**Formation energy and volume per atom for crystals of space group P4/nmm that contain cobalt**

We calculated the formation energy and volume per atom of 15 crystals of space group P4/nmm that contain cobalt at the PET-OMat-S level with UPET. The values are listed in the table below.

| crystal | formation energy (eV/atom) | volume per atom (Å³) |
|---|---|---|
| CoAg | 0.220 | 14.43 |
| CoRh | 0.052 | 12.59 |
| CoIr | 0.050 | 12.81 |
| MnCrCoRh | 0.029 | 12.87 |
| CoNiPd4 | -0.004 | 13.93 |
| InFe2Co4Ge | -0.057 | 12.56 |
| FeCoPtMo | -0.110 | 13.45 |
| Co2As | -0.118 | 12.34 |
| Ti2CoCu | -0.162 | 13.86 |
| TiCo | -0.166 | 13.41 |
| TiVCo4Sn2 | -0.236 | 13.85 |
| AlCo | -0.257 | 12.50 |
| Mn2GaCo4Si | -0.358 | 11.40 |
| LiCoAs | -0.508 | 14.31 |
| HfCoNiSi2 | -0.754 | 13.45 |

We find no consistent trend linking the formation energy to the volume per atom among the entries listed. TiCo (13.41 Å³) and HfCoNiSi2 (13.45 Å³) differ little in volume per atom. Their formation energies, -0.166 eV/atom and -0.754 eV/atom, are however clearly distinct. Across the table, the volume per atom is largest for CoAg (14.43 Å³) and smallest for Mn2GaCo4Si (11.40 Å³).